## Table of density of states near the Fermi level and maximum atomic spin moment for crystals of space group P4/nmm

Below are calculated values of the density of states near the Fermi level and maximum atomic spin moment for 10 crystals of space group P4/nmm. The method is r2SCAN, and the program is VASP 6.6.1. The structures used here come from an earlier relaxation with PBEsol. Unlike the other columns, the mean atomic mass comes from the formula alone.

<table>
<tr><th>crystal</th><th>DOS within 0.2 eV of the Fermi level (states/eV per atom)</th><th>max. spin moment of an atom (μB)</th><th>mean atomic mass (u)</th></tr>
<tr><td>CeCoSi</td><td>1.01</td><td>0.676</td><td>75.71</td></tr>
<tr><td>MnFe</td><td>0.87</td><td>2.485</td><td>55.39</td></tr>
<tr><td>LaTiGe</td><td>0.82</td><td>0.797</td><td>86.47</td></tr>
<tr><td>FeNi</td><td>0.79</td><td>2.787</td><td>57.27</td></tr>
<tr><td>KCrAs</td><td>0.67</td><td>2.874</td><td>55.34</td></tr>
<tr><td>Co2As</td><td>0.66</td><td>1.409</td><td>64.26</td></tr>
<tr><td>CeZnSbO</td><td>0.56</td><td>0.923</td><td>85.81</td></tr>
<tr><td>SrMnSi</td><td>0.52</td><td>2.544</td><td>56.88</td></tr>
<tr><td>BaCoS2</td><td>0.48</td><td>1.486</td><td>65.10</td></tr>
<tr><td>MnAlGe</td><td>0.34</td><td>2.411</td><td>51.52</td></tr>
</table>

The maximum atomic spin moment of KCrAs is 2.874 μB, the largest in the table. The maximum atomic spin moment of CeCoSi is 0.676 μB, the smallest. The table shows an inverse link. A higher mean atomic mass mostly comes with a smaller maximum atomic spin moment.

Compare FeNi with MnAlGe. The mean atomic mass is higher for FeNi (57.27 u) than for MnAlGe (51.52 u). Still, the maximum atomic spin moment of FeNi is larger, at 2.787 μB against 2.411 μB. Among the crystals, 3 contain cobalt. Their mean maximum atomic spin moment is 1.190 μB, against 2.117 μB for the rest.